The band gaps of 10 crystals of space group Pmn2_1 that contain sulfur were calculated with rev-vdW-DF2, using Quantum ESPRESSO 7.5, and are collected in the table. The column for mean atomic mass is derived from the formula and does not depend on the calculations.

```
crystal	mean atomic mass (u)	band gap (eV)
CdSnTeS	97.7	0.00
Zr2TeS3	67.7	0.00
Re2TeS3	99.4	0.00
PbSe4S	92.5	0.00
Mo2TeS3	69.3	0.27
Ge2TeS	76.2	0.36
CdSe4S	76.7	0.45
GeSnSeS	75.6	0.77
SiSnS2F2	41.5	1.15
SiPbS2F2	56.2	1.58
```

The mean band gap is 0.13 eV among the 5 crystals that contain tellurium and 0.79 eV among the remainder. A higher mean atomic mass generally goes with a smaller band gap in this set. CdSe4S and Zr2TeS3 depart from this tendency. CdSe4S has the higher mean atomic mass (76.7 u against 67.7 u), yet its band gap (0.45 eV) is larger than that of Zr2TeS3 (0.00 eV).